### Table of ionisation energy and band gap for films with (010) faces

The data set covers 15 films with (010) faces. For each of them the ionisation energy and band gap were calculated in VASP 6.6.1 with HSEsol, and the results are listed in the table. The calculations start from crystal structures that had previously been relaxed with PBE.

| crystal | crystal structure | film | ionisation energy (eV) | band gap (eV) |
|---|---|---|---|---|
| AgBiS(010) | Pnma | 6.6 Å | 5.300 | 1.07 |
| GaInSbAs(010) | Pmm2 | 11.0 Å | 4.850 | 0.73 |
| YScAlInN4(010) | Cm | 8.8 Å | 4.825 | 2.24 |
| Li2ScBiS4(010) | C2/m | 9.5 Å | 5.641 | 1.81 |
| Al2InAs3(010) | Imm2 | 18.7 Å | 5.590 | 1.46 |
| Al3InSb2P2(010) | Cm | 8.4 Å | 5.664 | 1.71 |
| TiO2(010) | Pbca | 4.6 Å | 9.258 | 4.89 |
| Sr2Si(010) | Pnma | 7.7 Å | 2.904 | 0.26 |
| HfTiO4(010) | P2_1/m | 5.5 Å | 8.499 | 5.27 |
| ScAlGaN3(010) | Imm2 | 6.6 Å | 5.175 | 3.03 |
| CsPbI3(010) | Pnma | 7.3 Å | 6.808 | 3.46 |
| KYC4(010) | C2/m | 9.7 Å | 6.320 | 3.55 |
| SnS(010) | Pnma | 8.0 Å | 5.528 | 1.56 |
| ZnHg2Te3(010) | Imm2 | 13.8 Å | 5.533 | 1.13 |
| Cu2SnS3(010) | Cc | 17.4 Å | 5.686 | 0.74 |

- In general, the ionisation energy follows the band gap: where the band gap is larger, the ionisation energy is usually higher too.
- An example that runs the other way is YScAlInN4(010), whose band gap of 2.24 eV is larger than the 0.74 eV of Cu2SnS3(010), while its ionisation energy, 4.825 eV, is lower than the 5.686 eV found for Cu2SnS3(010).
- A further exception is ScAlGaN3(010), which has a larger band gap than Al2InAs3(010) (3.03 eV against 1.46 eV), yet its ionisation energy, at 5.175 eV, is lower than that of Al2InAs3(010), which is 5.590 eV.
- Of all entries, TiO2(010) has the highest ionisation energy, at 9.258 eV, while Sr2Si(010) has the lowest ionisation energy, at 2.904 eV.